The table lists net spin moments per atom for 11 crystals of space group P-6m2, calculated with revTPSS in VASP. Before these calculations, each structure was relaxed with PBE. The mean atomic mass is not a calculated result. It follows from the formula.

\begin{tabular}{lrr}
\hline
crystal & mean atomic mass (u) & net moment per atom (μB) \\
\hline
MnZn3 & 63 & 0.677 \\
Cr3Fe3Sn2 & 70 & 0.918 \\
Mn4Bi3As & 115 & 1.758 \\
Fe2CoPd & 69 & 1.908 \\
AlInFe2Cu2 & 63 & 0.799 \\
Mn4Sb3As & 82 & 1.633 \\
Zr3Mn3Sn2 & 84 & 1.249 \\
CoNiPd & 75 & 0.997 \\
Fe2CoNi & 57 & 1.865 \\
Sc3Mn3Sn2 & 67 & 1.097 \\
Ta3Mn3Sn2 & 118 & 0.674 \\
\hline
\end{tabular}

In this table, net spin moment per atom and mean atomic mass show no clear relation. The 3 entries that contain cobalt average 1.590 μB in net spin moment per atom, against 1.101 μB for all other entries.

For MnZn3 and Ta3Mn3Sn2, net spin moment per atom is nearly equal (0.677 μB against 0.674 μB), while mean atomic mass differs clearly (63 u against 118 u). The net spin moment per atom is largest for Fe2CoPd, at 1.908 μB, and smallest for Ta3Mn3Sn2, at 0.674 μB.